The band gap, effective electron mass and mean nearest-neighbour distance of 7 crystals of space group C2/m were calculated with LDA in SIESTA and are gathered in the table that follows.

| crystal | band gap (eV) | electron mass (mₑ) | mean nearest-neighbour distance (Å) |
|---|---|---|---|
| GaCuBr4 | 0.312 | 0.9 | 2.54 |
| KTl2Bi3S6 | 0.584 | 0.2 | 2.90 |
| Mg2CdO3 | 2.087 | 0.3 | 2.12 |
| Hf2Zn2GeO8 | 2.694 | 0.4 | 1.96 |
| LiScZr2O6 | 3.308 | 2.3 | 2.00 |
| Sr2ZrSnO6 | 3.837 | 0.5 | 2.14 |
| CsK2Cl3 | 4.888 | 0.4 | 3.20 |

Across these crystals, knowing the effective electron mass says little about the band gap. The band gap ranges from 0.312 eV for GaCuBr4 to 4.888 eV for CsK2Cl3.